## Formation energy and minimum direct gap of crystals of four elements

Collected here are 7 crystals of four elements together with their formation energy and minimum direct gap, as calculated in ABINIT with LDA. Only the mean atomic mass is not a calculated result. It is obtained from the formula.

```
crystal,formation energy (eV/atom),minimum direct gap (eV),mean atomic mass (u)
Li2TaSbO6 (R3),-2.518,3.6,41.26
SrHf2PbO6 (P4/mmm),-3.324,3.3,74.78
AlAgC2O6 (R-3),-1.864,3.1,25.49
AlAuC2O6 (R-3),-1.684,1.5,34.40
AlCuC2O6 (R-3),-1.856,1.3,21.05
YSc2In2N5 (Imm2),-1.317,0.9,47.85
AlGa5AsP5 (Cm),-0.275,0.9,50.45
```

The minimum direct gap follows no steady trend along AlCuC2O6 1.3 eV, AlAgC2O6 3.1 eV, AlAuC2O6 1.5 eV, although only one element changes, down its group. Crystals with a larger minimum direct gap tend to have a lower formation energy. Not every pair fits, however. Compared with SrHf2PbO6, Li2TaSbO6 has the larger minimum direct gap, 3.6 eV against 3.3 eV, and still its formation energy of -2.518 eV/atom is higher than the -3.324 eV/atom of SrHf2PbO6.